# Table: elastic constant C12, mean nearest-neighbour distance and longitudinal speed of sound of crystals of three elements

Here we look at 10 crystals of three elements. For each one the table gives elastic constant C12, mean nearest-neighbour distance and longitudinal speed of sound, calculated with PET-MAD-S 1.6 using UPET.

```
crystal             C12 (GPa)  mean nearest-neighbour distance (Å)  longitudinal speed of sound (km/s)
HfGe5N8 (R-3m)         131.25                                1.937                               7.614
Hf4SiC3 (P6_3/mmc)     104.36                                2.335                               5.489
Y2Sc3N5 (I4/mmm)        73.24                                2.260                               8.378
Li8TiO6 (P6_3cm)        49.70                                1.894                               8.221
Al2SbAs (R3m)           35.69                                2.524                               5.021
CaWO4 (I4_1/amd)        34.71                                1.874                               4.768
Al2GaSb3 (P3m1)         32.62                                2.669                               4.315
Zn5Te4Se (R3m)          31.53                                2.587                               3.840
Y3InP4 (Pm-3m)          25.68                                2.833                               5.435
Li3AuI4 (I4/mmm)        23.46                                2.933                               2.782
```

Of all the crystals here, Li3AuI4 has the largest mean nearest-neighbour distance, with 2.933 Å. The smallest mean nearest-neighbour distance is found for CaWO4, with 1.874 Å. Sorting the rows by mean nearest-neighbour distance reveals a pattern. Crystals whose mean nearest-neighbour distance is larger tend to have an elastic constant C12 that is lower, though not in every case. Hf4SiC3 and CaWO4 go against this tendency. Hf4SiC3 has the larger mean nearest-neighbour distance of the two (2.335 Å and 1.874 Å), but its elastic constant C12 of 104.36 GPa is higher than that of CaWO4, which is 34.71 GPa.